# Density and mean nearest-neighbour distance across crystals of space group Imm2

The table lists the density and mean nearest-neighbour distance of 13 crystals of space group Imm2, calculated with PET-OMAD-S in UPET. The mean atomic mass column follows from the formulas and is not an outcome of the calculations.

| crystal | mean atomic mass (u) | density (g/cm³) | mean nearest-neighbour distance (Å) |
|---|---|---|---|
| Al2Ga3N5 | 33.32 | 5.0 | 1.9086 |
| AlIn2Sb2As | 95.84 | 5.2 | 2.6636 |
| Ti3Nb | 59.13 | 5.8 | 2.7087 |
| SiGe5Sn4 | 86.61 | 5.3 | 2.5576 |
| CsTlP2S6 | 59.16 | 3.7 | 2.2944 |
| BeCd2Te3 | 102.77 | 5.8 | 2.5635 |
| KYNiO3 | 39.12 | 5.1 | 2.0256 |
| LiInCuS3 | 46.91 | 4.2 | 2.3546 |
| Hg5TeSe4 | 144.64 | 8.0 | 2.6624 |
| SrCaTa2O6 | 58.56 | 7.7 | 2.1043 |
| AlIn4Sb5 | 109.51 | 5.4 | 2.7576 |
| Rb2TiBr2Cl4 | 57.82 | 3.4 | 2.6452 |
| Zr2HfCN2 | 66.83 | 9.3 | 2.2725 |

A larger mean nearest-neighbour distance is, for the most part, accompanied by a higher mean atomic mass. The tendency does not hold for Ti3Nb compared with BeCd2Te3. Although the mean nearest-neighbour distance of Ti3Nb is larger, 2.7087 Å as opposed to 2.5635 Å, its mean atomic mass of 59.13 u is lower than the 102.77 u of BeCd2Te3. A further exception concerns Rb2TiBr2Cl4 and Zr2HfCN2. Rb2TiBr2Cl4 has the larger mean nearest-neighbour distance (2.6452 Å against 2.2725 Å), yet its mean atomic mass (57.82 u) is lower than that of Zr2HfCN2 (66.83 u). The mean nearest-neighbour distance ranges from 1.9086 Å for Al2Ga3N5 to 2.7576 Å for AlIn4Sb5. A close agreement in mean nearest-neighbour distance between Hg5TeSe4 (2.6624 Å) and Rb2TiBr2Cl4 (2.6452 Å) is not reflected in their mean atomic mass, which is 144.64 u for Hg5TeSe4 and 57.82 u for Rb2TiBr2Cl4. Whether all of these crystals can be made is not addressed by calculations of this type, and some of them are purely hypothetical.